# Crystals of space group P-4m2 that contain selenium and their mean nearest-neighbour distance, bulk modulus and entropy at 298 K

The mean nearest-neighbour distance, bulk modulus and entropy at 298 K given here for 10 crystals of space group P-4m2 that contain selenium are calculated values, obtained with PBEsol in VASP.

```
crystal   mean nearest-neighbour distance (Å)  bulk modulus (GPa)  entropy at 298 K (J/(K·mol of atoms))
Cd4Te3Se                               2.7531               44.10                                     46
HgCdSe2                                2.6446               51.89                                     46
Mg2TeSe                                2.6415               41.63                                     36
Cd4Se3S                                2.5988               54.59                                     41
Zn4Te3Se                               2.5676               53.55                                     40
ZnCdSe2                                2.5006               58.55                                     40
MgZnSe2                                2.4832               55.61                                     35
Zn4Se3S                                2.4012               68.64                                     34
Be2TeSe                                2.2982               68.36                                     24
ZnBeSe2                                2.2952               72.02                                     29
```

With 72.02 GPa, the bulk modulus of ZnBeSe2 is the highest in the table. That of Mg2TeSe, 41.63 GPa, is the lowest. In most cases, the bulk modulus is lower where the mean nearest-neighbour distance is larger.

One departure is seen for Cd4Te3Se, whose mean nearest-neighbour distance of 2.7531 Å is larger than the 2.6415 Å of Mg2TeSe, while its bulk modulus of 44.10 GPa is higher than the 41.63 GPa of Mg2TeSe. The 5 crystals that contain zinc have a mean bulk modulus of 61.67 GPa, against 52.11 GPa for the remaining ones.